## Table of shear modulus, bulk modulus, density and volume per atom for crystals that contain mercury

For each of 12 crystals that contain mercury, the table gives shear modulus, bulk modulus, density and volume per atom. The values come from calculations with PBE, carried out in VASP.

| crystal | structure | shear modulus (GPa) | bulk modulus (GPa) | density (g/cm³) | volume per atom (Å³) |
|---|---|---|---|---|---|
| Ba2ZnHgO4 | P4/mmm | 22 | 51 | 6.489 | 19.341 |
| Zn2CdHgS4 | P-42m | 23 | 60 | 5.128 | 23.154 |
| ZnIn4HgS8 | F-43m | 24 | 65 | 5.028 | 23.157 |
| ZnCdHgS3 | Cm | 21 | 57 | 5.423 | 24.219 |
| Zn2Hg2SeS3 | Pm | 19 | 54 | 6.048 | 24.267 |
| HgS | zinc blende | 16 | 50 | 7.147 | 27.028 |
| CsHgCl3 | cubic perovskite | 10 | 28 | 4.633 | 31.528 |
| Mg2CdHgTe3S | Pmm2 | 14 | 37 | 4.951 | 32.556 |
| Hg4Te2SeS | P3m1 | 12 | 38 | 7.396 | 32.799 |
| MgHgTe2 | P3m1 | 12 | 34 | 5.586 | 35.677 |
| RbHgBr3 | cubic perovskite | 8 | 23 | 4.847 | 36.026 |
| LiCuHgI4 | P222 | 6 | 13 | 5.035 | 36.690 |

Where the volume per atom is larger, the shear modulus is mostly lower. An exception is ZnIn4HgS8: its volume per atom is larger than that of Ba2ZnHgO4 (23.157 Å³ against 19.341 Å³), but its shear modulus is higher (24 GPa against 22 GPa).

The largest volume per atom in the table belongs to LiCuHgI4 (36.690 Å³), the smallest volume per atom to Ba2ZnHgO4 (19.341 Å³). Averaged over the 5 crystals that contain zinc, the volume per atom is 22.828 Å³. Over the others it is 33.186 Å³.